Crystals that contain chlorine: effective hole mass, volume per atom and effective electron mass

For each of 6 crystals that contain chlorine, the table gives effective hole mass, volume per atom and effective electron mass. The values come from calculations with vdW-DF-C09, carried out in SIESTA.

```
crystal     structure  hole mass (mₑ)  volume per atom (Å³)  electron mass (mₑ)
BaMnAsCl           Cm           1.137                  27.7               0.951
BiSCl            Pnma           0.609                  24.9               0.987
Bi4Se3SCl4         Pm           1.725                  26.6               0.319
BiSeCl           Pnma           0.870                  26.9               0.334
CrClO            Pmmn           0.742                  15.4               1.178
Bi4SeS3Cl4         Pm           0.646                  25.5               0.405
```

A larger volume per atom mostly goes with a larger effective hole mass in this set. An exception is BaMnAsCl: its volume per atom is larger than that of Bi4Se3SCl4 (27.7 Å³ against 26.6 Å³), but its effective hole mass is smaller (1.137 mₑ against 1.725 mₑ). The largest volume per atom in the table belongs to BaMnAsCl (27.7 Å³), the smallest volume per atom to CrClO (15.4 Å³). Not all of the crystals listed are necessarily obtainable, and calculations of this kind cannot decide this. Some exist only on paper.